For 7 point defects in crystals that contain calcium, the distance to the site's neighbours and change in volume per atom were calculated with SevenNet-0+D3(BJ) using SevenNet 0.13.0. The values are given below.

```
crystal    crystal structure                      defect  mean distance to neighbours (Å)  change in volume (%)
CaSeO4                I4_1/a   F-doped, cell of 24 atoms                            2.238                   1.9
SrCaTi2O6               Cmcm                    12.5% Fe                            1.996                   0.2
CaMgSi2O6               C2/c  Cu-doped, cell of 40 atoms                            2.099                   0.1
Ca2SnO4                 Pbam   H-doped, cell of 56 atoms                            2.034                   0.1
Ca4Al6O13              I-43m                     7.69% N                            1.877                  −0.3
CaH2O2                 P-3m1   N-doped, cell of 30 atoms                            1.040                  −0.4
CaMg2As2               P-3m1  Se-doped, cell of 30 atoms                            2.856                  −0.4
```

No clear relation between change in volume per atom and distance to the site's neighbours is seen in this table. The largest distance to the site's neighbours in the table is found for Se-doped CaMg2As2 (2.856 Å), and the smallest distance to the site's neighbours for N-doped CaH2O2 (1.040 Å).